## Band gap and effective electron mass for crystals that contain oxygen

Given below: band gap and effective electron mass of 12 crystals that contain oxygen. All values were calculated with PBE+U, using SIESTA 5.4.2. The crystal structures were relaxed beforehand with r2SCAN. The calculations say nothing about whether every one of these crystals can be made. Some have only been described on paper.

| crystal | structure | band gap (eV) | electron mass (mₑ) |
|---|---|---|---|
| BaCaCu4O4 | I-4m2 | 1.76 | 0.661 |
| Ba3Ti2SnO9 | Amm2 | 2.27 | 0.888 |
| Mg2TiSiO6 | R3 | 3.83 | 2.268 |
| ScInCu2O4 | P2/m | 1.49 | 0.577 |
| TiO2 | P3_121 | 3.91 | 1.429 |
| ZrTi2GeO8 | Pm | 3.44 | 1.961 |
| AlInCu2O4 | P2/m | 1.24 | 0.503 |
| Ba3HfTi2O9 | Amm2 | 2.86 | 0.853 |
| HfSiO4 | P-3m1 | 4.14 | 1.024 |
| BaCu2O2 | I4_1/amd | 1.76 | 0.371 |
| SrAl2SnO6 | I-42m | 0.99 | 0.324 |
| KScSn2O6 | Pmm2 | 1.66 | 0.301 |

In most cases, the crystal with the larger band gap also has the larger effective electron mass. HfSiO4 and Mg2TiSiO6 go against this. HfSiO4 has the larger band gap (4.14 eV against 3.83 eV), yet its effective electron mass is smaller: 1.024 mₑ against 2.268 mₑ.

A further counterexample is BaCu2O2 compared with ScInCu2O4. Its band gap is larger (1.76 eV against 1.49 eV), and its effective electron mass is nevertheless smaller (0.371 mₑ against 0.577 mₑ). The largest effective electron mass belongs to Mg2TiSiO6, at 2.268 mₑ. The smallest belongs to KScSn2O6, at 0.301 mₑ. Mean effective electron mass: 1.480 mₑ for the 5 crystals that contain titanium, 0.537 mₑ for the rest.